For 13 crystals that contain cobalt we ran PET-OMat-S calculations in UPET 0.3.1. The table shows the resulting bulk modulus, Young's modulus and elastic constant C11. Unlike the other columns, the mean atomic mass is taken from the formula and not from the calculations.

| crystal | structure | bulk modulus (GPa) | mean atomic mass (u) | Young's modulus (GPa) | C11 (GPa) |
|---|---|---|---|---|---|
| HfCoSi | half-Heusler | 144 | 88.5 | 150 | 229 |
| LuYCo4 | F-43m | 101 | 83.3 | 78 | 133 |
| Co6WMo | P4/mmm | 247 | 79.2 | 318 | 360 |
| MnCo2Pd2 | R3m | 145 | 77.1 | 144 | 239 |
| Co3NiCu8Ag4 | P3m1 | 132 | 73.5 | 124 | 208 |
| Mn2CoRuGe2 | P-6m2 | 142 | 69.2 | 93 | 252 |
| Cr2CoRh | Heusler | 227 | 66.5 | 232 | 296 |
| Ti3TaCo8 | R3m | 186 | 66.3 | 255 | 329 |
| ZrCo6SiGe5 | P-6m2 | 172 | 64.3 | 238 | 291 |
| CrFeCo4Ge2 | R-3m | 182 | 61.1 | 205 | 314 |
| CoPdSi2 | P4/mmm | 166 | 55.4 | 68 | 206 |
| Al3Co2Ni2 | R-3m | 139 | 45.2 | 164 | 210 |
| Mg5Co9P7 | P-6 | 150 | 41.4 | 170 | 239 |

Crystals with a higher bulk modulus tend to have a higher elastic constant C11 as well, though not in every case. Not every pair follows this. For CoPdSi2 the bulk modulus is 166 GPa and the elastic constant C11 is 206 GPa. For Mn2CoRuGe2 they are 142 GPa and 252 GPa. So the higher bulk modulus here comes with the lower elastic constant C11. Among these crystals, Co6WMo has the highest bulk modulus (247 GPa) and LuYCo4 the lowest (101 GPa).

Some of these crystals exist only on paper, and calculations of this kind do not show whether they can be made.